The table below lists electron affinity, ionisation energy and mean nearest-neighbour distance for 8 films that contain indium. All values were calculated at the PBEsol level with the unnamed code.

```
crystal,crystal structure,film,electron affinity (eV),ionisation energy (eV),mean nearest-neighbour distance (Å)
In2AsN(110),–,"9 Å, N at the surface",4.699,4.9,2.2904
Ga4InAs5(11-20),R3m,4.1 Å,3.710,5.2,2.4182
GaInAg2Se4(100),I-4,12.0 Å,5.228,5.7,2.4529
GaIn2As3(11-20),P3m1,6.3 Å,4.632,5.0,2.5354
InAs(110),zinc blende,15.1 Å,4.395,4.8,2.6229
InTlS2(100),I4/mcm,15.5 Å,4.819,5.7,2.6753
In2SbAs(110),I-42d,6.7 Å,4.540,4.7,2.6756
InI(010),–,"12 Å, In at the surface",3.260,4.6,3.1883
```

Averaged over the 5 crystals that contain arsenic, the ionisation energy is 4.9 eV, against 5.3 eV for the remaining crystals. The electron affinity and the ionisation energy broadly rise together: a larger electron affinity usually comes with a higher ionisation energy. A counterexample is In2AsN(110) against Ga4InAs5(11-20): its electron affinity is larger (4.699 eV against 3.710 eV), but its ionisation energy of 4.9 eV is lower than the 5.2 eV of Ga4InAs5(11-20).